### Band gap and formation energy of crystals of space group Imma

Here are the band gap and formation energy I got for 16 crystals of space group Imma. All values were calculated in SIESTA with LDA.

| crystal | band gap (eV) | formation energy (eV/atom) |
|---|---|---|
| SrCaF4 | 6.9 | -4.379 |
| MgAl2O4 | 4.9 | -3.379 |
| SrSnO3 | 1.8 | -2.625 |
| BiSbBr2O2 | 1.5 | -1.463 |
| ZnCdSiO4 | 1.3 | -2.058 |
| K2Mg2SbAs | 1.3 | -0.711 |
| MgSi2O4 | 1.2 | -2.616 |
| MgZnSnO4 | 1.0 | -2.184 |
| ScAlN2 | 0.7 | -2.088 |
| ZnCdGeO4 | 0.6 | -1.663 |
| PdPt | 0.0 | -0.030 |
| RbVMnO6 | 0.0 | -2.196 |
| TiSnTe4 | 0.0 | -0.374 |
| TiSnSe4 | 0.0 | -0.718 |
| PdPbO2 | 0.0 | -1.093 |
| TiSnS4 | 0.0 | -1.003 |

The formation energy ranged from -4.379 eV/atom for SrCaF4 up to -0.030 eV/atom for PdPt. The band gap and the formation energy tended to move in opposite directions: where the band gap was larger, the formation energy was mostly lower. K2Mg2SbAs and RbVMnO6 did not fit this. The band gap of K2Mg2SbAs was larger (1.3 eV against 0.0 eV), but its formation energy was higher, -0.711 eV/atom against -2.196 eV/atom. Another exception was BiSbBr2O2. Its band gap of 1.5 eV was larger than the 1.0 eV of MgZnSnO4, but its formation energy, -1.463 eV/atom, was higher than the -2.184 eV/atom of MgZnSnO4. Averaged over the 3 crystals that contain titanium, the formation energy was -0.698 eV/atom. For the others the mean was -2.037 eV/atom.